We look at 7 crystals of two elements in this table. The volume per atom and density were calculated with LDA, using VASP 6.6.1. The mean atomic mass is not a calculated result. It follows from the formula.

```
crystal   structure  volume per atom (Å³)  density (g/cm³)  mean atomic mass (u)
LiF          P4/mmm                 11.58              1.9                  13.0
ZnO            Cmmm                 11.20              6.0                  40.7
SnSe2     CdI2 type                 24.59              6.2                  92.2
Mo3Se4          R-3                 20.22              7.1                  86.2
TeH       rock salt                 14.46              7.4                  64.3
CeZn      CsCl type                 21.59              7.9                 102.8
HfIr3    Cu3Au type                 14.86             21.1                 188.8
```

SnSe2 has the largest volume per atom in the table, at 24.59 Å³. ZnO has the smallest volume per atom, at 11.20 Å³. In most cases a larger volume per atom goes with a higher mean atomic mass. Compare SnSe2 with HfIr3. The volume per atom is 24.59 Å³ for SnSe2 and 14.86 Å³ for HfIr3. By the tendency, you would expect the opposite of what we find: the mean atomic mass of SnSe2 is lower, 92.2 u against 188.8 u.